Calculated minimum direct gaps for crystals that contain nitrogen

10 crystals that contain nitrogen were calculated with revTPSS in VASP 6.6.1. The table gives their minimum direct gaps. Structures were relaxed beforehand with PBE. The mean atomic mass is derived from the composition alone, not from the calculations.

<table>
<tr><th>crystal</th><th>structure</th><th>mean atomic mass (u)</th><th>minimum direct gap (eV)</th></tr>
<tr><td>Si3N4</td><td>P6_3/m</td><td>20</td><td>4.5</td></tr>
<tr><td>Si5GeN8</td><td>Pm</td><td>23</td><td>4.2</td></tr>
<tr><td>Hf3Si3N8</td><td>Pm</td><td>52</td><td>2.3</td></tr>
<tr><td>Ti3Si3N8</td><td>Pm</td><td>24</td><td>2.1</td></tr>
<tr><td>Zr3Si3N8</td><td>Pm</td><td>34</td><td>2.0</td></tr>
<tr><td>YAlGa2N4</td><td>Pm</td><td>39</td><td>2.0</td></tr>
<tr><td>YAlBN3</td><td>P3m1</td><td>28</td><td>1.9</td></tr>
<tr><td>Ge3N4</td><td>I-43d</td><td>39</td><td>1.7</td></tr>
<tr><td>ScInN2</td><td>P-3m1</td><td>47</td><td>1.1</td></tr>
<tr><td>BaHfNCl</td><td>R3m</td><td>91</td><td>0.2</td></tr>
</table>

The minimum direct gap ranges from 0.2 eV for BaHfNCl to 4.5 eV for Si3N4. As a rule, the entries with higher mean atomic masses show smaller minimum direct gaps.

Compare Hf3Si3N8 with YAlBN3: mean atomic mass 52 u and 28 u, minimum direct gap 2.3 eV and 1.9 eV. Here the higher mean atomic mass comes with the larger minimum direct gap. The series Ti3Si3N8 2.1 eV, Zr3Si3N8 2.0 eV, Hf3Si3N8 2.3 eV shows the minimum direct gap going up and down along the group. The calculations leave open whether all of these crystals can be made. A few exist only on paper.